Table of band gap and mean nearest-neighbour distance for crystals that contain zirconium

The values below are calculated, not measured. They give the band gap and mean nearest-neighbour distance of 6 crystals that contain zirconium, from PBEsol+U runs in SIESTA 5.4.2. The mean atomic mass is not a calculated result. It follows from the formula.

```
crystal             mean atomic mass (u)  band gap (eV)  mean nearest-neighbour distance (Å)
ZrHfTi2O8 (C222)                    41.1           2.50                                1.990
ZrTiO4 (Pmma)                       33.8           2.38                                1.996
ZrO2 (I4_1/amd)                     41.1           3.78                                2.069
BaZrTiSnO6 (F-43m)                  49.1           2.51                                2.167
Sr2ZrHfO6 (P4/mcc)                  54.1           3.77                                2.176
Zr2HfTiSe8 (P-4m2)                  86.7           0.31                                2.659
```

Of all crystals here, Zr2HfTiSe8 has the largest mean nearest-neighbour distance. Its value is 2.659 Å. The smallest mean nearest-neighbour distance belongs to ZrHfTi2O8, with 1.990 Å. Crystals with a higher mean atomic mass mostly have a larger mean nearest-neighbour distance as well. There are exceptions. Compare ZrHfTi2O8 and ZrTiO4: mean atomic mass 41.1 u and 33.8 u, mean nearest-neighbour distance 1.990 Å and 1.996 Å. Here the crystal with the higher mean atomic mass has the smaller mean nearest-neighbour distance, against the trend.